This table gives the mean nearest-neighbour distance and density of 11 crystals that contain aluminium as calculated with PET-OMAD-S in UPET. Unlike the other columns, the mean atomic mass needs no calculation. It is fixed by the chemical formula.

| crystal | structure | mean atomic mass (u) | mean nearest-neighbour distance (Å) | density (g/cm³) |
|---|---|---|---|---|
| AlPO4 | C222_1 | 20 | 1.572 | 2.192 |
| AlF3 | ReO3 type | 21 | 1.807 | 2.955 |
| La3YAl8 | P-4m2 | 60 | 2.948 | 4.731 |
| Al3Ga2BSb6 | Cm | 80 | 2.490 | 4.986 |
| Al6Re | Cmcm | 50 | 2.573 | 5.145 |
| Y3Sc2AlN6 | P3m1 | 39 | 2.289 | 5.297 |
| Al3Ga3In2N8 | Pm | 39 | 1.938 | 5.464 |
| ScAlInN3 | I4mm | 38 | 2.076 | 5.837 |
| Y4AlGaN6 | P-3m1 | 45 | 2.291 | 5.970 |
| Al7Cu3Ir2Ru2 | P4mm | 69 | 2.545 | 8.770 |
| HfAlPd2 | I4/mmm | 105 | 2.751 | 10.838 |

The mean nearest-neighbour distance spans from 1.572 Å for AlPO4 to 2.948 Å for La3YAl8. As a rule, where the mean atomic mass is higher, the mean nearest-neighbour distance is larger too. Al3Ga2BSb6 and La3YAl8 go against this tendency: Al3Ga2BSb6 has the higher mean atomic mass (80 u against 60 u), yet its mean nearest-neighbour distance is smaller, 2.490 Å against 2.948 Å.